# Crystals of space group P-6m2: density and mean nearest-neighbour distance

I ran EAM calculations in LAMMPS 22 Jul 2025 for 14 crystals of space group P-6m2, and the table collects the resulting density and mean nearest-neighbour distance. The mean atomic mass is not a result of the calculations. I read it off the formula.

```
crystal	density (g/cm³)	mean atomic mass (u)	mean nearest-neighbour distance (Å)
Mg7Ti	2.084	27	3.1128
Al3Ag	4.658	47	2.8443
AlCu3	6.946	54	2.5830
FeCo2Ni	8.654	58	2.5054
FeCo3	8.636	58	2.5061
FeNi9	8.779	58	2.4877
NiCu9	8.850	63	2.5480
FeCo2Pd	9.453	70	2.5259
Co2Pd	9.888	75	2.5553
Ni2Cu3Ag3	8.788	79	2.4773
TiTaCu2	10.078	89	2.6973
FeCo2Pt	12.741	92	2.5084
Cu3Au	11.898	97	2.6129
Pd3Pt	14.418	129	2.7264
```

I looked for a link between the mean atomic mass and the mean nearest-neighbour distance in these crystals and did not find a clear one. In the series FeCo2Ni 2.5054 Å, FeCo2Pd 2.5259 Å, FeCo2Pt 2.5084 Å, one element goes down its group each time, but the mean nearest-neighbour distance neither rises nor falls throughout. The largest mean nearest-neighbour distance in the table belongs to Mg7Ti, at 3.1128 Å, and the smallest to Ni2Cu3Ag3, at 2.4773 Å.